Table of transverse speed of sound, elastic constant C33 and elastic constant C11 for crystals that contain tellurium

Below are the transverse speed of sound, elastic constant C33 and elastic constant C11 for 8 crystals that contain tellurium. I computed every value with PET-MAD-S 1.6 in UPET 0.3.1.

| crystal | transverse speed of sound (km/s) | C33 (GPa) | C11 (GPa) |
|---|---|---|---|
| MgSnTeSe (P4/mmm) | 2.3 | 99 | 92.44 |
| Cd2HgTe3 (P3m1) | 1.2 | 59 | 54.47 |
| TlCuTe2 (I-42d) | 1.6 | 59 | 59.10 |
| NaLaTeSe (R3m) | 2.0 | 44 | 69.84 |
| TeSO6 (R-3) | 5.3 | 412 | 331.21 |
| TaNbTe8 (P422) | 1.6 | 79 | 70.81 |
| Mg2Zn2TeSe3 (P3m1) | 2.2 | 96 | 76.31 |
| SnPb3Te2Se2 (R3m) | 1.7 | 54 | 68.87 |

I get the lowest transverse speed of sound for Cd2HgTe3 (1.2 km/s) and the highest transverse speed of sound for TeSO6 (5.3 km/s). Crystals with a higher elastic constant C11 mostly have a higher transverse speed of sound as well, though not in every case. TaNbTe8 and SnPb3Te2Se2 do not fit the trend: elastic constant C11 70.81 GPa against 68.87 GPa, yet transverse speed of sound 1.6 km/s against 1.7 km/s, so the transverse speed of sound of TaNbTe8 is lower. Whether every crystal here can be made is not something these calculations show. Some are only on paper.